**Volume per atom, density of states near the Fermi level and Fermi velocity of crystals of space group Pmm2**

Listed are 9 crystals of space group Pmm2 and their volume per atom, density of states near the Fermi level and Fermi velocity. The calculations used LDA and were carried out in VASP 6.6.1.

```
crystal   volume per atom (Å³)  DOS within 0.2 eV of the Fermi level (states/eV per atom)  mean Fermi velocity (×10⁵ m/s)
HfSiC2                   12.00                                                      0.361                             6.1
TaSiC2                   11.25                                                      0.359                             3.8
CuPtMo2                  14.00                                                      0.582                             3.8
W2SiC                    12.77                                                      0.493                             3.4
Ta2SiC                   14.01                                                      0.555                             3.3
TaNbSiC                  14.03                                                      0.571                             2.9
TiAgIrMo                 14.85                                                      0.941                             2.9
NbCrSiC                  11.83                                                      0.662                             2.4
Y2ScNb                   23.71                                                      1.205                             2.4
```

Where the density of states near the Fermi level is higher, the volume per atom is mostly larger too. Not every crystal fits. NbCrSiC has the higher density of states near the Fermi level (0.662 states/eV per atom, against 0.555 states/eV per atom for Ta2SiC) but the smaller volume per atom (11.83 Å³, against 14.01 Å³). Crystals that contain carbon, 6 in all, average 12.65 Å³ in volume per atom, against 17.52 Å³ for the rest. Y2ScNb has the largest volume per atom in the table, 23.71 Å³. The smallest volume per atom belongs to TaSiC2, at 11.25 Å³.